# Calculated band gaps of crystals that contain tin

This table contains band gaps of 8 crystals that contain tin, computed at the r2SCAN level with VASP 6.6.1. The geometries used here were obtained from an earlier relaxation with PBE. Values of mean atomic mass are taken from the formula and were not calculated.

| crystal | structure | band gap (eV) | mean atomic mass (u) |
|---|---|---|---|
| Ca2Hg3Sn | R-3m | 0.000 | 133.44 |
| CoNi3Sn4 | R3 | 0.000 | 88.73 |
| Li2SnPb | P4/mmm | 0.000 | 84.95 |
| AlNi6Sn2 | P-62m | 0.000 | 68.51 |
| Si4Ge3Sn | Cm | 0.418 | 56.12 |
| GeSn5N8 | Pm | 0.478 | 55.59 |
| SnSiO4 | Cmmm | 2.504 | 35.13 |
| Mg2GeSnO6 | R3 | 2.946 | 33.59 |

In general, the mean atomic mass is lower where the band gap is larger.